I used VASP with PBEsol to calculate the band gap and density of 9 crystals that contain selenium, and the table lists the results. The column of mean atomic masses is derived from the formulas alone.

```
crystal	mean atomic mass (u)	band gap (eV)	density (g/cm³)
Na4Mg2SeS3 (Pmm2)	31.6	2.513	2.073
Zn2SeS (Pm)	60.4	1.476	4.830
Cd5PbTeSe2S3 (Cm)	95.9	0.658	5.525
ScAuSe2 (R-3m)	100.0	0.441	6.548
Zn2Cd2TeSeS2 (Pm)	78.3	0.147	5.239
Zr2SeC (P6_3/mmc)	68.4	0.000	7.088
CdHg3Se4 (R3m)	128.8	0.000	7.417
Cr3Se4 (C2/m)	67.4	0.000	6.014
KTlSeO (Pmm2)	84.6	0.000	5.184
```

The table shows a general trend of lower densities in crystals with larger band gaps. Compared with KTlSeO, ScAuSe2 has a larger band gap, 0.441 eV against 0.000 eV. Its density, however, is higher: 6.548 g/cm³ for ScAuSe2 and 5.184 g/cm³ for KTlSeO. Of the crystals in the table, 4 contain sulfur. Their mean band gap is 1.198 eV, compared with 0.088 eV for the remaining ones.

Calculations of this kind do not show whether all of these crystals can be made, and some of them exist only on paper.